Calculated density, mean nearest-neighbour distance and formation energy of crystals that contain silicon

For 12 crystals that contain silicon, the density, mean nearest-neighbour distance and formation energy given below were calculated with PET-OMat-S in UPET 0.3.1. The mean atomic mass requires no calculation, since the formula alone fixes it.

| crystal | structure | density (g/cm³) | mean atomic mass (u) | mean nearest-neighbour distance (Å) | formation energy (eV/atom) |
|---|---|---|---|---|---|
| Hf2SiN4 | Cc | 8.8 | 63.01 | 1.88 | −1.388 |
| Si7SnC8 | P3m1 | 3.8 | 25.71 | 1.91 | −0.053 |
| Si3GeC2 | C2 | 3.7 | 30.15 | 2.00 | 0.197 |
| CoPtSi2 | Pmc2_1 | 9.6 | 77.55 | 2.32 | −0.616 |
| CoNi2Si2Ge | Pm | 7.0 | 50.85 | 2.35 | −0.352 |
| Ru5Si3 | P6_3/mcm | 9.1 | 73.70 | 2.42 | −0.371 |
| VPt7Si5Ge3 | Pm | 11.7 | 110.93 | 2.47 | −0.543 |
| Co2Pt2SiGe | P-6m2 | 12.5 | 101.46 | 2.47 | −0.255 |
| TaSi | P6_3/mmc | 8.3 | 104.52 | 2.49 | 0.249 |
| Ti2Pt2Si3Ge | Pm | 8.4 | 80.35 | 2.51 | −0.543 |
| CdAg2SiTe4 | Aem2 | 5.5 | 108.33 | 2.67 | −0.127 |
| ZrHf3Si4 | Pmm2 | 8.6 | 92.38 | 2.71 | −0.487 |

Among these crystals, the mean nearest-neighbour distance is largest for ZrHf3Si4 (2.71 Å) and smallest for Hf2SiN4 (1.88 Å). Crystals with a higher mean atomic mass tend to have a larger mean nearest-neighbour distance as well. The trend does not hold for VPt7Si5Ge3 relative to ZrHf3Si4. The mean atomic mass is higher for VPt7Si5Ge3 (110.93 u) than for ZrHf3Si4 (92.38 u), while the mean nearest-neighbour distance is smaller for VPt7Si5Ge3 (2.47 Å) than for ZrHf3Si4 (2.71 Å).